The table below gives the calculated effective electron mass and density of 8 crystals of four elements, obtained with PBEsol in VASP 6.6.1.

```
crystal,structure,electron mass (mₑ),density (g/cm³)
RbNaLi2Se4,P-3m1,0.535,3.63
Al3Ga3As2P4,Pmm2,0.334,3.70
Na4PdPtC4,P-3m1,0.170,4.07
SrTi2PbO6,P-6m2,0.780,6.11
HfNiBi2O6,R3,1.305,9.62
Cs4Pb4Br11Cl,Pm,0.671,5.19
Mg2HfTiO6,P4/mmm,0.276,5.07
Ta3VN4O4,Cm,1.157,7.66
```

At the top end, HfNiBi2O6 reaches a density of 9.62 g/cm³, and at the bottom end RbNaLi2Se4 has 3.63 g/cm³. On the whole, the density is higher where the effective electron mass is larger. The tendency does not hold for RbNaLi2Se4 against Na4PdPtC4: the effective electron mass is larger for RbNaLi2Se4 (0.535 mₑ against 0.170 mₑ), whereas its density is lower (3.63 g/cm³ against 4.07 g/cm³). Averaged over the 4 crystals that contain oxygen, the density is 7.12 g/cm³. For the others it is 4.15 g/cm³. Some of these crystals exist only on paper, and calculations of this sort do not show which of them can be made.